### A comparison of band gap, linear thermal expansion coefficient at 300 K, entropy at 298 K and heat capacity at 300 K across crystals that contain calcium

This table summarises the band gap, linear thermal expansion coefficient at 300 K, entropy at 298 K and heat capacity at 300 K of 6 crystals that contain calcium. The values are not measured but were calculated with PBEsol in VASP.

| crystal | structure | band gap (eV) | linear thermal expansion at 300 K (×10⁻⁶/K) | entropy at 298 K (J/(K·mol of atoms)) | isobaric heat capacity at 300 K (J/(K·mol of atoms)) |
|---|---|---|---|---|---|
| CaMg3O4 | Pm-3m | 3.5 | 14 | 17.58 | 20.4 |
| CaWO4 | I4_1/a | 4.0 | 11 | 21.65 | 19.1 |
| Ca2ZnN2 | I4/mmm | 0.7 | 10 | 22.95 | 21.0 |
| Ca2BrN | R-3m | 2.3 | 16 | 28.64 | 23.0 |
| CaPt5 | P6/mmm | 0.0 | 8 | 41.35 | 24.9 |
| CaHg | CsCl type | 0.0 | 22 | 48.21 | 25.6 |

Crystals with a larger band gap tend, on the whole, to have a lower heat capacity at 300 K. Ca2BrN departs from this trend. Its band gap is larger than that of Ca2ZnN2 (2.3 eV against 0.7 eV), yet its heat capacity at 300 K is higher (23.0 J/(K·mol of atoms) against 21.0 J/(K·mol of atoms)).